On the maximum zone-centre phonon frequency without LO shift, elastic constant C12, minimum optical phonon frequency and shear modulus of crystals that contain oxygen

The following table gives the maximum zone-centre phonon frequency without LO shift, elastic constant C12, minimum optical phonon frequency and shear modulus of 12 crystals that contain oxygen. Every value in it was calculated with PBE+D3(BJ) in VASP.

| crystal | structure | max. phonon at Γ, no LO shift (cm⁻¹) | C12 (GPa) | min. optical phonon at Γ (cm⁻¹) | shear modulus (GPa) |
|---|---|---|---|---|---|
| PtIrO4 | P-3m1 | 571 | 109 | 29.6 | 48.3 |
| LiInO2 | P4/nmm | 701 | 55 | 59.6 | 44.6 |
| SnO2 | P6_3mc | 538 | 91 | 44.9 | 44.4 |
| YAlO3 | P3m1 | 740 | 122 | 137.1 | 40.1 |
| V2MoSiO10 | P-4 | 1010 | -2 | 117.2 | 33.6 |
| ScInO3 | P3m1 | 616 | 141 | 84.1 | 28.8 |
| YIO | P4/nmm | 507 | 29 | 55.2 | 25.5 |
| TlSbO2 | P4mm | 449 | 77 | 79.5 | 25.3 |
| LaIO | P4/nmm | 446 | 28 | 64.7 | 23.8 |
| CuSnO2 | I4mm | 493 | 108 | 158.6 | 22.4 |
| LaBiTe2O | P4/nmm | 407 | 50 | 20.5 | 20.4 |
| PbO | P4/nmm | 396 | 64 | 81.4 | 11.5 |

As a rough rule, the higher the shear modulus, the higher the maximum zone-centre phonon frequency without LO shift, with some exceptions. I would point to PtIrO4 and V2MoSiO10 as a case that goes against this. Although PtIrO4 has the higher shear modulus (48.3 GPa, compared with 33.6 GPa), its maximum zone-centre phonon frequency without LO shift (571 cm⁻¹) is lower than that of V2MoSiO10 (1010 cm⁻¹). If we sort the table by shear modulus, PbO comes at one end with 11.5 GPa and PtIrO4 at the other with 48.3 GPa.